Band gaps of crystals that contain tungsten

For 10 crystals that contain tungsten we calculated the band gaps with AM05 in Quantum ESPRESSO 7.5, and the results are gathered in the table below. These calculations start from structures that had already been relaxed with PBE+D3(BJ). The mean atomic mass is included for reference and is fixed by the formula, not by any calculation.

```
crystal,structure,mean atomic mass (u),band gap (eV)
Ta2WMoSe8,Pmm2,106,0.00
W4Se5S3,Cm,102,0.81
WSeS,P6_3mc,98,0.80
WSe2,R3m,114,0.89
WS2,R3m,83,0.89
W3MoS8,P-6m2,75,0.81
W2SeS3,Cm,90,0.86
TaWSe2S2,P3m1,98,0.00
WSeS,Cm,98,0.86
W2Se3S,Cm,106,0.87
```

We could not find any clear connection between the band gap and the mean atomic mass in these crystals. Although the band gap of WSeS (P6_3mc) (0.80 eV) is almost equal to that of W3MoS8 (0.81 eV), the two crystals differ markedly in mean atomic mass: 98 u against 75 u.